# Computed densities of states near the Fermi level for crystals that contain gold

For 7 crystals that contain gold, the densities of states near the Fermi level were calculated with LDA, using FLEUR. The results are given in the following table. Structural relaxation had been carried out separately, with r2SCAN, prior to these calculations. The mean atomic mass required no calculation of the crystal and was obtained from the formula alone.

```
crystal            DOS within 0.2 eV of the Fermi level (states/eV per atom)  mean atomic mass (u)
Cu7Au (Fm-3m)                                                          0.307                    80
TaAu (P4/mmm)                                                          0.718                   189
LiAuSn (P6_3/mmc)                                                      0.276                   108
InAu2 (I4/mmm)                                                         0.334                   170
AlAu2 (I4/mmm)                                                         0.234                   140
GaAu2 (I4/mmm)                                                         0.319                   155
Ag5Au4 (I4/mmm)                                                        0.273                   147
```

The highest density of states near the Fermi level in the table was found for TaAu (0.718 states/eV per atom), the lowest for AlAu2 (0.234 states/eV per atom). A tendency was apparent for the mean atomic mass to be higher in crystals whose density of states near the Fermi level was higher. A comparison of Cu7Au and AlAu2 gave a contrary result: Cu7Au had a higher density of states near the Fermi level (0.307 states/eV per atom, against 0.234 states/eV per atom for AlAu2), but its mean atomic mass was lower (80 u, against 140 u). The series AlAu2 0.234 states/eV per atom, GaAu2 0.319 states/eV per atom, InAu2 0.334 states/eV per atom showed a density of states near the Fermi level that rose with each step down the group.